## The band gaps of crystals that contain zinc

For 10 crystals that contain zinc, the table gives the band gaps as PBE+rVV10L calculations in VASP 6.6.1 yield them. Before these calculations, the crystal structures had been relaxed with PBEsol. We derive the mean atomic mass from the formula rather than from the calculations.

| crystal | structure | band gap (eV) | mean atomic mass (u) |
|---|---|---|---|
| ZnS | P6_3mc | 2.2 | 48.72 |
| K4ZnP2 | R-3m | 1.0 | 40.53 |
| ZnO | wurtzite | 0.7 | 40.69 |
| ZnCd5Se3S3 | P3m1 | 0.6 | 80.04 |
| Zn2TeS | P3m1 | 0.3 | 72.60 |
| Mn3Zn4Fe | P4/mmm | 0.0 | 60.27 |
| Hf4ZnAl6Ag | C2/m | 0.0 | 87.43 |
| ZnCoPt2O4 | P2/m | 0.0 | 72.31 |
| Cu2ZnSnSe4 | I-42m | 0.0 | 78.38 |
| Sc4Zn4Cd2PdPt | Cm | 0.0 | 80.64 |

Of the crystals in the table, 3 contain sulfur. Their mean band gap is 1.0 eV, against 0.2 eV for the remainder. A larger band gap usually goes with a lower mean atomic mass, although the trend is not strict. ZnCd5Se3S3 and Mn3Zn4Fe run against this trend: ZnCd5Se3S3 has the larger band gap (0.6 eV against 0.0 eV), yet its mean atomic mass is higher, 80.04 u against 60.27 u. Whether all of these crystals can be made is a question that calculations of this kind do not answer, and some of them exist only on paper.